Below are outward shift of the neighbours and maximum shift of a host atom for 9 point defects in crystals that contain silicon, as obtained from calculations with PET-OMat-S in UPET 0.3.1.

| crystal | crystal structure | defect | mean outward shift of neighbours (Å) | max. shift of a host atom (Å) |
|---|---|---|---|---|
| Si2Ge3Sn | P3m1 | Si vacancy (site 2 of 4), cell of 47 atoms | −0.6 | 2.095 |
| Si5Ge5SnC | Pm | C-on-Ge antisite (site 1 of 5), cell of 24 atoms | −0.3 | 0.470 |
| Si2SnC | R3m | C-on-Si antisite (next to 3 Si and 1 Sn), cell of 28 atoms | −0.3 | 0.302 |
| Co2SiO4 | spinel | Si-on-Co antisite, cell of 28 atoms | −0.2 | 0.368 |
| TaMo2Si2C5 | P3m1 | C vacancy (site 4 of 5), cell of 39 atoms | −0.1 | 0.375 |
| K2BaSi4 | Ima2 | Ba vacancy (16-fold site), cell of 27 atoms | 0.0 | 0.734 |
| Si4GeSnN8 | R3m | N vacancy (next to 1 Ge and 3 Si), cell of 27 atoms | 0.0 | 0.119 |
| SiC | P3m1 | C vacancy (site 4 of 5), cell of 39 atoms | 0.1 | 0.057 |
| ZnCoSiO4 | Imma | Co vacancy, cell of 27 atoms | 0.1 | 0.121 |

The data show a tendency for outward shift of the neighbours to decrease as maximum shift of a host atom increases: entries with a larger maximum shift of a host atom mostly have a smaller outward shift of the neighbours. The Ba vacancy in K2BaSi4 and the C-on-Si antisite in Si2SnC do not follow this tendency. The Ba vacancy in K2BaSi4 has the larger maximum shift of a host atom (0.734 Å against 0.302 Å), but its outward shift of the neighbours is larger (0.0 Å against −0.3 Å). Of the crystals listed, 4 contain tin. Their mean outward shift of the neighbours is −0.3 Å, against 0.0 Å for the others.